Crystals of space group Pmmn and their calculated mean nearest-neighbour distance, minimum direct gap and formation energy

For this numerical experiment the mean nearest-neighbour distance, minimum direct gap and formation energy of 8 crystals of space group Pmmn were calculated with LDA, using SIESTA, and the results are collected in the following table. The mean atomic mass listed for each crystal follows from its formula alone and does not come from the calculations.

| crystal | mean nearest-neighbour distance (Å) | minimum direct gap (eV) | mean atomic mass (u) | formation energy (eV/atom) |
|---|---|---|---|---|
| Nb2O5 | 1.8706 | 2.5 | 37.97 | -3.035 |
| ZrBrN | 2.3239 | 1.6 | 61.71 | -2.187 |
| Ta2O5 | 1.9123 | 2.7 | 63.13 | -3.261 |
| WMoS4 | 2.3900 | 1.4 | 68.01 | -1.122 |
| MgPbS2 | 2.6494 | 1.5 | 73.91 | -1.115 |
| ZnPbS2 | 2.5572 | 1.1 | 84.17 | -0.625 |
| CdPbS2 | 2.7081 | 1.4 | 95.93 | -0.672 |
| WMoTe4 | 2.7181 | 0.8 | 131.70 | -0.110 |

Crystals with a higher mean atomic mass tend to have a larger mean nearest-neighbour distance as well, although the trend is not strict. An exception to the trend appears when Ta2O5 is compared with ZrBrN. The mean atomic mass of Ta2O5, 63.13 u, is higher than that of ZrBrN, 61.71 u, and still its mean nearest-neighbour distance is smaller, 1.9123 Å against 2.3239 Å. At the upper end of the mean nearest-neighbour distance values stands WMoTe4 with 2.7181 Å, and at the lower end stands Nb2O5 with 1.8706 Å.